The table below lists the density of states near the Fermi level, density and volume per atom of 16 crystals that contain silicon, calculated with PBE in SIESTA. Keep in mind that the mean atomic mass comes straight from the formula, not from the calculations.

| crystal | structure | DOS within 0.2 eV of the Fermi level (states/eV per atom) | density (g/cm³) | mean atomic mass (u) | volume per atom (Å³) |
|---|---|---|---|---|---|
| Pt5RuSiGe2 | Pm | 0.6 | 14.77 | 139 | 15.61 |
| Ni2AuPtSi2 | P3m1 | 0.4 | 10.99 | 94 | 14.24 |
| IrRuSi2 | P2_1 | 0.7 | 10.72 | 87 | 13.53 |
| PdPtSiGe | Pmn2_1 | 0.2 | 10.34 | 101 | 16.15 |
| NiPtSiGe | Pmn2_1 | 0.3 | 9.95 | 89 | 14.79 |
| HfSi | Cmmm | 0.5 | 9.64 | 103 | 17.80 |
| Hf3MoSi4 | Pm | 0.5 | 9.34 | 93 | 16.54 |
| Ta2WSi6 | C222 | 0.3 | 9.17 | 79 | 14.37 |
| InAg6Si | P4/mmm | 0.3 | 9.03 | 99 | 18.16 |
| WMoSi3Ge | Cm | 0.1 | 8.51 | 73 | 14.20 |
| HfNb3Si4 | Pmmm | 0.5 | 7.21 | 71 | 16.40 |
| MoSiC | I4mm | 0.5 | 6.31 | 45 | 11.93 |
| ZrTiCo4Si4 | C2/m | 0.6 | 6.08 | 49 | 13.31 |
| TiNbSi4 | Amm2 | 0.4 | 4.75 | 42 | 14.76 |
| SrCdSi | P-6m2 | 0.4 | 4.61 | 76 | 27.37 |
| Si2C | P3m1 | 0.2 | 2.88 | 23 | 13.10 |

Looking at the density, Si2C is at the low end of the table with 2.88 g/cm³ and Pt5RuSiGe2 at the high end with 14.77 g/cm³. The mean atomic mass mostly rises along with the density.

IrRuSi2 and InAg6Si go against this: IrRuSi2 has a density of 10.72 g/cm³ and InAg6Si one of 9.03 g/cm³, but the mean atomic mass is 87 u for IrRuSi2 and 99 u for InAg6Si, so that of IrRuSi2 is lower. Why is InAg6Si less dense than IrRuSi2 when its atoms are heavier? Its volume per atom is larger, 18.16 Å³ against 13.53 Å³. Density equals mean atomic mass divided by volume per atom, so the extra room is enough to give InAg6Si the lower value. The same break in the trend shows up for Ni2AuPtSi2 and HfSi. Although Ni2AuPtSi2 has the higher density of the two (10.99 g/cm³ versus 9.64 g/cm³), its mean atomic mass (94 u) is lower than that of HfSi (103 u). Compared with Ni2AuPtSi2, HfSi has heavier atoms, yet it is less dense. That is because each of its atoms has more space, 17.80 Å³ against 14.24 Å³. Density is mean atomic mass over volume per atom, and here the volume term wins. Averaged over the 4 crystals that contain platinum, the density is 11.51 g/cm³. For the rest it is 7.35 g/cm³.